**Crystals that contain silicon: density and mean nearest-neighbour distance**

This screening covers 16 crystals that contain silicon. For each crystal, the density and mean nearest-neighbour distance were computed at the PBEsol level using VASP.

```
crystal	structure	density (g/cm³)	mean nearest-neighbour distance (Å)
Hf4Si4P2ICl	I4mm	8.24	2.6311
Zr2TiNbSi4	Pmm2	5.49	2.6133
Ti6TaNbSi8	Cmmm	5.63	2.5865
CeAu2Si2	I4/mmm	10.64	2.5843
TiMoSi2Ge2	F222	6.65	2.5393
Ca12SiGe3O4	Pmm2	3.21	2.4878
PtIrSiGe	Pm	13.41	2.4374
TiPtIr2Si4	Pm	10.40	2.4247
Ti2PdIrSi4	Pm	7.41	2.4142
Pt6Si5	P2_1/m	13.08	2.3960
Si5Ge7	R3	4.18	2.3853
ZrNi2IrSi4	Pm	7.64	2.3623
Ni3Si2Ge	P2_1/m	7.13	2.3396
CoNi5Ir2Si8	Pm	8.04	2.2855
YRe2SiB	Cmcm	10.50	2.2592
HfTi2SiO8	Pmm2	5.24	1.8773
```

Within this set, the density does not follow the mean nearest-neighbour distance in any evident way. In mean nearest-neighbour distance, Ti6TaNbSi8 and CeAu2Si2 are almost the same, with 2.5865 Å and 2.5843 Å. In density, they differ markedly, with 5.63 g/cm³ and 10.64 g/cm³. Of all crystals listed, Hf4Si4P2ICl has the largest mean nearest-neighbour distance (2.6311 Å). HfTi2SiO8 has the smallest mean nearest-neighbour distance (1.8773 Å).